This table gives calculated volume per atom and density for 9 crystals of three elements. The method is PBEsol, and the program is Quantum ESPRESSO 7.5. The column of mean atomic masses is derived from the formulas rather than computed.

```
crystal           mean atomic mass (u)  volume per atom (Å³)  density (g/cm³)
CrWN2 (P-3m1)                       66                  8.98           12.202
Hf3NbO8 (P-4m2)                     63                 10.72            9.763
TiMoP (Pmn2_1)                      58                 13.99            6.917
HgCdTe2 (P3m1)                     142                 34.60            6.817
Ba3BiN (Pm-3m)                     127                 33.16            6.359
Ga2PN (Ima2)                        46                 15.49            4.944
SbO2F (P4_2/mmc)                    43                 14.94            4.802
ZrSi2O6 (C222)                      27                 17.06            2.632
KNaCl2 (P4/mmm)                     33                 26.64            2.073
```

The density ranges from 2.073 g/cm³ for KNaCl2 to 12.202 g/cm³ for CrWN2. There is a tendency for the density to be higher in crystals whose mean atomic mass is higher. Compare HgCdTe2 with CrWN2: a higher mean atomic mass for HgCdTe2 (142 u against 66 u) comes with a lower density (6.817 g/cm³ against 12.202 g/cm³). Although HgCdTe2 has the heavier atoms, it is the less dense of the two. Its atoms take up more room, 34.60 Å³ against 8.98 Å³ for CrWN2, and that is the reason.